Below are the Drude plasma energy and shear modulus for 7 crystals of two elements. All values are my own calculations, done with PBE in GPAW.

```
crystal           Drude plasma energy (eV)  shear modulus (GPa)
LaS (rock salt)                       5.68                   40
LuHg (CsCl type)                      5.14                   29
KNa (CsCl type)                       3.97                    2
MgRh (CsCl type)                      6.71                   57
ScRu (CsCl type)                      7.32                   54
YSb (rock salt)                       2.48                   36
WMo2 (I4/mmm)                         7.87                  129
```

Of all entries, WMo2 comes out with the highest shear modulus (129 GPa). The lowest shear modulus is that of KNa, at 2 GPa. Sorting by shear modulus roughly sorts by Drude plasma energy too, since higher shear moduli tend to come with higher Drude plasma energies. An exception is MgRh: its shear modulus is higher than that of ScRu (57 GPa against 54 GPa), yet its Drude plasma energy is lower (6.71 eV against 7.32 eV).